**Crystals of space group Fd-3m: calculated band gaps**

For this numerical experiment the band gaps of 8 crystals of space group Fd-3m were calculated with mBJ, using VASP 6.6.1, and the results are collected in the following table. The structures used here were not relaxed in the present calculations but had previously been relaxed with PBEsol. The mean atomic mass is included for comparison. It follows from the formula and is not an outcome of the calculations.

| crystal | band gap (eV) | mean atomic mass (u) |
|---|---|---|
| SiO2 | 8.88 | 20.03 |
| Si3N4 | 4.73 | 20.04 |
| Y2Ti2O7 | 3.80 | 35.05 |
| ScGaN2 | 2.36 | 35.67 |
| Ca2Ta2O7 | 3.15 | 50.37 |
| Y2Hf2O7 | 4.97 | 58.80 |
| Sn3N4 | 1.43 | 58.88 |
| Hf3N4 | 2.01 | 84.50 |

At the upper end of the band gap values stands SiO2 with 8.88 eV, and at the lower end stands Sn3N4 with 1.43 eV. A general tendency emerges from the data, in that a smaller band gap is usually found in crystals with a higher mean atomic mass. An exception to the trend appears when Y2Hf2O7 is compared with Y2Ti2O7. The mean atomic mass of Y2Hf2O7, 58.80 u, is higher than that of Y2Ti2O7, 35.05 u, and still its band gap is larger, 4.97 eV against 3.80 eV. The mean band gap amounts to 5.20 eV among the 4 crystals that contain oxygen and to 2.63 eV among the remaining ones.